Density, electron–phonon coupling constant and maximum zone-centre phonon frequency without LO shift of crystals of space group R-3m

Here you will find 6 crystals of space group R-3m, each with its density, electron–phonon coupling constant and maximum zone-centre phonon frequency without LO shift. None of these values are measured. They come from PBEsol calculations run in the unnamed plane-wave code.

```
crystal,density (g/cm³),electron–phonon coupling λ,"max. phonon at Γ, no LO shift (cm⁻¹)"
TiAlC2,4.19,0.51,685.70
ScZrN2,5.95,0.45,582.45
YZrN2,6.73,0.42,545.70
LaZrN2,7.53,0.45,534.73
ZrNbC2,7.33,0.54,681.44
Y2C,4.71,0.29,395.84
```

Across the table, a higher maximum zone-centre phonon frequency without LO shift tends to go with a larger electron–phonon coupling constant. TiAlC2 and ZrNbC2 are an example where the tendency fails: the maximum zone-centre phonon frequency without LO shift of TiAlC2 is higher (685.70 cm⁻¹ against 681.44 cm⁻¹), and still its electron–phonon coupling constant, 0.51, is smaller than the 0.54 found for ZrNbC2. Down one group of the periodic table, with everything else unchanged, the electron–phonon coupling constant does not follow a single direction: ScZrN2 0.45, YZrN2 0.42, LaZrN2 0.45.